# Young's modulus, minimum optical phonon frequency and elastic constant C13 of crystals of space group P3m1

SevenNet-0 calculations in SevenNet supplied the Young's modulus, minimum optical phonon frequency and elastic constant C13 of the 9 crystals of space group P3m1 in the following table.

```
crystal    Young's modulus (GPa)  min. optical phonon at Γ (cm⁻¹)  C13 (GPa)
Zn3Te2Se                    44.7                               24       30.1
TiNbMoN3                   137.8                               88      186.2
La5YO9                      66.8                               43       78.8
TiCo3Cu4                    85.5                               27       74.5
Si2Ge3Sn3                   38.3                               32       37.0
Cd6SeS5                     33.2                               21       36.2
CoNiCu                     135.8                               82      106.8
Mg4GeSnO8                   96.4                               73       56.6
AlGaSbP                     57.6                               70       42.6
```

On the whole, the Young's modulus is higher where the elastic constant C13 is higher. The tendency fails for La5YO9 relative to Mg4GeSnO8: the elastic constant C13 is higher for La5YO9 (78.8 GPa, as against 56.6 GPa), whereas the Young's modulus is lower (66.8 GPa, as against 96.4 GPa).